Calculated volume per atom, band gap and density of crystals that contain selenium

The volume per atom, band gap and density of 11 crystals that contain selenium in this table come from MS-PBEl calculations in VASP 6.6.1. The mean atomic mass is not a calculated result. It follows from the formula.

| crystal | structure | volume per atom (Å³) | band gap (eV) | mean atomic mass (u) | density (g/cm³) |
|---|---|---|---|---|---|
| CuBSe2 | I-42d | 16.941 | 1.694 | 58.07 | 5.692 |
| ZnSe | rock salt | 19.065 | 0.000 | 72.18 | 6.287 |
| MgVSe2 | C2/m | 19.941 | 1.147 | 58.30 | 4.855 |
| Be2TeSe | P-4m2 | 20.049 | 2.281 | 56.15 | 4.650 |
| GaCuSe2 | I-42d | 22.166 | 0.272 | 72.80 | 5.454 |
| MgTiSe3 | R-3 | 22.675 | 0.656 | 61.82 | 4.527 |
| Ga2CuAgSe4 | I-4 | 23.707 | 0.275 | 78.34 | 5.488 |
| MgHfSe3 | R-3 | 24.247 | 1.531 | 87.94 | 6.023 |
| GaAuSe2 | I-42d | 24.744 | 0.000 | 106.16 | 7.124 |
| Ga2CuAgTe2Se2 | C2 | 26.340 | 0.255 | 90.50 | 5.705 |
| ZnCd3Se4 | P-43m | 27.859 | 0.983 | 89.81 | 5.353 |

A higher mean atomic mass is mostly found in crystals whose volume per atom is larger. The trend fails for Be2TeSe against ZnSe. Volume per atom: 20.049 Å³ and 19.065 Å³. Mean atomic mass: 56.15 u and 72.18 u. So Be2TeSe has the larger volume per atom, yet its mean atomic mass is lower. The largest volume per atom belongs to ZnCd3Se4 (27.859 Å³), the smallest to CuBSe2 (16.941 Å³).